## Data brief on crystals of space group I222: Poisson's ratio, Young's modulus and lattice parameter a

I ran MACE-MPA-0 calculations in MACE on 6 crystals of space group I222, and the table below collects their Poisson's ratio, Young's modulus and lattice parameter a.

| crystal | Poisson's ratio | Young's modulus (GPa) | a (Å) |
|---|---|---|---|
| Hf2Ti4SiGeO16 | 0.35 | 156.91 | 5.375 |
| ZrTi2NbGe4O16 | 0.35 | 148.52 | 5.406 |
| LiCuAg6O4 | 0.38 | 53.48 | 5.854 |
| Na4ZnCdS4 | 0.31 | 30.29 | 6.424 |
| Cs4MnCoS4 | 0.33 | 18.87 | 6.232 |
| Cs4VInP4 | 0.36 | 18.43 | 6.443 |

I find the highest Young's modulus for Hf2Ti4SiGeO16 (156.91 GPa) and the lowest for Cs4VInP4 (18.43 GPa). Where the lattice parameter a is larger, the Young's modulus is usually lower. Compare Na4ZnCdS4 with Cs4MnCoS4: Na4ZnCdS4 has the larger lattice parameter a (6.424 Å versus 6.232 Å), but a Young's modulus (30.29 GPa) that is higher than that of Cs4MnCoS4 (18.87 GPa). The crystals that contain oxygen, 3 in number, average 119.64 GPa in Young's modulus, while the rest average 22.53 GPa.

A calculation like this cannot tell me whether all of these crystals can be made. Some of them are known only on paper.